# Density and volume per atom across crystals of space group I422

The table below lists the density and volume per atom of 14 crystals of space group I422, calculated with MACE-MPA-0 in MACE. Unlike the other columns, the mean atomic mass comes from the formula alone, not from the calculations.

```
crystal       mean atomic mass (u)  density (g/cm³)  volume per atom (Å³)
BaSrCu4B4O12                  32.5              3.9                 13.77
LiInNi2F8                     32.6              4.8                 11.37
Al4CoNi                       37.6              4.5                 13.87
Al4CoPt                       60.3              6.6                 15.12
Al4CuAu                       61.4              6.2                 16.35
Zr4CoCu                       81.2              7.2                 18.83
Zr4CoAg                       88.6              7.3                 20.02
ScNbSn4                      102.1              7.1                 23.72
Zr4CoAu                      103.5              8.6                 20.04
In4NiAg                      104.3              8.3                 20.95
In4CuPd                      104.9              8.5                 20.49
GaIn3Te4                     115.6              5.9                 32.53
CoAuPb4                      180.8             12.3                 24.37
AuRhBi4                      189.3             12.3                 25.46
```

Where the mean atomic mass is higher, the volume per atom is usually larger too. Compare In4CuPd and ScNbSn4. The mean atomic mass of In4CuPd (104.9 u) is higher than that of ScNbSn4 (102.1 u), but the volume per atom of In4CuPd (20.49 Å³) is smaller than that of ScNbSn4 (23.72 Å³).